This table holds change in volume per atom and distance to the site's neighbours of 7 point defects in crystals that contain silver, each computed with SG4 using VASP 6.6.1.

```
crystal,crystal structure,defect,change in volume (%),mean distance to neighbours (Å)
CdAg2SnSeS3,Cm,16.7% Cl,3.3,2.8126
GaInCuAgSe4,I-4,"Zn-doped, cell of 32 atoms",1.6,2.4625
ZnCuAgSiTe4,I-4,"Ge-doped, cell of 32 atoms",0.6,2.6325
CuAgHgSnTe4,I-4,"Pd-doped, cell of 40 atoms",0.4,2.5821
In2CuAgTe2Se2,C2,"Sb-doped, cell of 32 atoms",-0.3,2.6852
Mg2AlAgS4,I-42m,"Zn-doped, cell of 40 atoms",-0.8,2.3363
CdAg2SnSe2S2,Fmm2,"O-doped, cell of 32 atoms",-2.5,2.2403
```

The distance to the site's neighbours spans 2.2403 Å (O-doped CdAg2SnSe2S2) to 2.8126 Å (CdAg2SnSeS3 with 16.7% Cl). In most cases a larger change in volume per atom comes with a larger distance to the site's neighbours. Not every pair follows this. For Zn-doped GaInCuAgSe4 the change in volume per atom is 1.6 %, for Sb-doped In2CuAgTe2Se2 it is -0.3 %, yet the distance to the site's neighbours of Zn-doped GaInCuAgSe4, at 2.4625 Å, is smaller than the 2.6852 Å of Sb-doped In2CuAgTe2Se2. Averaged over the 3 crystals that contain tellurium, the distance to the site's neighbours is 2.6333 Å, against 2.4629 Å for the remaining ones.